Calculations with PBE in VASP give the volumes per atom of the 7 crystals that contain lithium listed in the table below. Unlike the other columns, the mean atomic mass is not calculated but follows from the formula alone.

| crystal | structure | mean atomic mass (u) | volume per atom (Å³) |
|---|---|---|---|
| Li2O3 | C2/m | 12.4 | 9.60 |
| Li2Cu3F6 | C2/m | 29.0 | 12.60 |
| Li6La2SeC2S | Cm | 37.9 | 15.45 |
| Li2Cu2SnS4 | I-42m | 43.1 | 20.17 |
| LiOsO3 | R-3c | 49.0 | 10.11 |
| LiHo4Fe4Cu3 | P6_3mc | 90.1 | 17.97 |
| Li6LaYBi4 | P2/m | 92.1 | 23.72 |

Crystals with a larger volume per atom tend to have a higher mean atomic mass as well, though the rule is not without exceptions. One departure from the rule is found in Li6La2SeC2S, whose volume per atom of 15.45 Å³ is larger than the 10.11 Å³ of LiOsO3, while its mean atomic mass of 37.9 u is lower than the 49.0 u of LiOsO3. The volume per atom spans a range from 9.60 Å³ for Li2O3 up to 23.72 Å³ for Li6LaYBi4.

Calculations with PBE usually give slightly larger volumes than measurement, and therefore slightly lower densities.